## Computed net spin moment per atom and volume per atom for crystals of three elements

The values in this table come from PBE calculations in VASP 6.6.1 and cover the net spin moment per atom and volume per atom of 15 crystals of three elements.

| crystal | structure | net moment per atom (μB) | volume per atom (Å³) |
|---|---|---|---|
| Ti6Co16Si7 | Fm-3m | 0.0 | 11.8 |
| MnFeSb | P4/nmm | 0.0 | 16.2 |
| CoAgAu2 | I4/mmm | 0.0 | 16.5 |
| Mn2CdTe3 | P-6m2 | 0.0 | 25.5 |
| Sc5Mn2B7 | Cmmm | 0.0 | 13.0 |
| Y3Ni6Si2 | Im-3m | 0.0 | 15.3 |
| CaMn2As2 | P-3m1 | 0.0 | 20.9 |
| YV8Fe4 | Fmmm | 0.0 | 13.8 |
| Ti6GaPb | Pm-3 | 0.1 | 17.5 |
| Sr4In13Co9 | P-6m2 | 0.1 | 21.3 |
| CuSO4 | F-43m | 0.2 | 20.5 |
| Y11Fe3Os | Fm-3m | 0.2 | 25.3 |
| Sc2Cr4Ge5 | Ibam | 0.2 | 14.8 |
| Mn2AlW | Heusler | 0.2 | 12.8 |
| AlNi6Ru | P4/mmm | 0.5 | 11.6 |

Of all entries, Mn2CdTe3 reaches the largest volume per atom (25.5 Å³), while AlNi6Ru shows the smallest (11.6 Å³). In this table, the net spin moment per atom and the volume per atom show no clear relation. Measured volumes are usually slightly smaller than those from PBE, so PBE densities are usually slightly too low.